## Calculated heat capacity at 300 K, volume per atom and elastic constant C13 of crystals of three elements

The heat capacity at 300 K, volume per atom and elastic constant C13 shown here for 6 crystals of three elements were not measured but calculated, with PET-OMAD-S as implemented in UPET.

| crystal | structure | isobaric heat capacity at 300 K (J/(K·mol of atoms)) | volume per atom (Å³) | C13 (GPa) |
|---|---|---|---|---|
| LiGaO2 | R-3m | 20 | 8.843 | 37.58 |
| Ti2VC3 | I4/mmm | 18 | 9.487 | 105.91 |
| GaBAs2 | P-4m2 | 21 | 17.804 | 61.25 |
| CdPb2S3 | P-3m1 | 25 | 23.561 | 50.47 |
| CsInSe2 | I4/mcm | 25 | 32.185 | 6.27 |
| K2IBr | P4/mmm | 26 | 39.339 | 4.14 |

Of the crystals in the table, K2IBr had the largest volume per atom, at 39.339 Å³, and LiGaO2 the smallest, at 8.843 Å³. A tendency was apparent for the volume per atom to be larger in crystals whose heat capacity at 300 K was higher. An exception to this tendency was LiGaO2: its heat capacity at 300 K was higher than that of Ti2VC3 (20 J/(K·mol of atoms) against 18 J/(K·mol of atoms)), yet its volume per atom was smaller (8.843 Å³ against 9.487 Å³).